Here are 8 films that contain carbon with their electron affinity, ionisation energy and band gap. Every value comes from an RPBE calculation run in GPAW. The atomic positions and cell shapes come from an earlier relaxation with PBEsol.

```
crystal	crystal structure	film	electron affinity (eV)	ionisation energy (eV)	band gap (eV)
BPC2(110)	P222_1	14.3 Å	4.52	4.944	0.425
TiSiC2(11-20)	P3m1	4.9 Å	3.65	4.108	0.461
SiC2(11-20)	P-3m1	4.4 Å	4.46	4.652	0.187
Si5Ge2C3(100)	C2	15.3 Å	4.07	4.493	0.425
TaSi3C4(11-20)	P3m1	6.3 Å	3.96	4.419	0.463
SnGeSiC(11-20)	P3m1	7.4 Å	4.14	4.463	0.323
SiC(10-10)	wurtzite	5.3 Å, H-capped	1.55	5.003	3.455
BaCSNCl(010)	P2_1/m	9.1 Å	1.56	5.625	4.064
```

No crystal in the table exceeds the band gap of BaCSNCl(010), at 4.064 eV, and none falls below that of SiC2(11-20), at 0.187 eV. Crystals with a larger electron affinity tend to have a smaller band gap, though not in every case. BPC2(110) and SnGeSiC(11-20) go against this trend. BPC2(110) has the larger electron affinity (4.52 eV against 4.14 eV), yet its band gap is larger, at 0.425 eV against 0.323 eV.